We calculated the effective hole mass and band gap of 9 crystals that contain zirconium. The method was PBE. The calculations ran in GPAW. The mean atomic mass was not calculated. It is taken from the formula.

```
crystal	structure	hole mass (mₑ)	band gap (eV)	mean atomic mass (u)
Zr3TiSe8	Amm2	0.272	0.5	79
Sr2Zr2Se3O3	Pmmm	0.523	0.7	64
Zr2HfSi3C6	P31m	0.383	0.9	43
ZrSi5C6	R3	1.110	1.1	25
Zr2HfGeO8	Imm2	1.897	2.1	47
Ba2ZrHfSO5	Imma	0.940	2.5	66
Zr2HfTiO8	I-4	1.688	3.4	45
KLaZr2O6	I-42m	1.367	3.6	46
ZrHf3O8	P1	1.896	4.1	63
```

No crystal in the table has an effective hole mass above that of Zr2HfGeO8, which is 1.897 mₑ. No crystal has one below that of Zr3TiSe8, which is 0.272 mₑ. The band gap and the effective hole mass tend to rise together. There may be exceptions. Not every pair follows the trend. For KLaZr2O6, the band gap is 3.6 eV and the effective hole mass is 1.367 mₑ. For Zr2HfGeO8, they are 2.1 eV and 1.897 mₑ. So KLaZr2O6 has the larger band gap but the smaller effective hole mass.